**Computed density of states near the Fermi level and volume per atom for crystals of space group R-3m**

The table lists the density of states near the Fermi level and volume per atom of 13 crystals of space group R-3m, calculated with r2SCAN in the unnamed plane-wave code.

```
crystal,DOS within 0.2 eV of the Fermi level (states/eV per atom),volume per atom (Å³)
VSiO2,0.63,9.6
CoPdO2,0.12,10.2
HfNbO4,0.99,10.5
HfTaC2,0.26,11.7
Mo2SiC,0.69,12.9
W2GeC,0.54,13.5
IrRu,0.88,13.9
Ni3Sn2O2,0.37,14.5
AgRu,1.30,15.2
Nb4WSi5,0.59,16.7
HfZn3Ga3,0.25,17.7
Rh3Pb2S2,0.53,19.0
InAuSn,0.34,24.4
```

In this set, the volume per atom does not follow the density of states near the Fermi level in any clear way. The mean volume per atom is 11.2 Å³ for the 4 crystals that contain oxygen and 16.1 Å³ for the others. Among these crystals, the volume per atom is largest for InAuSn (24.4 Å³) and smallest for VSiO2 (9.6 Å³).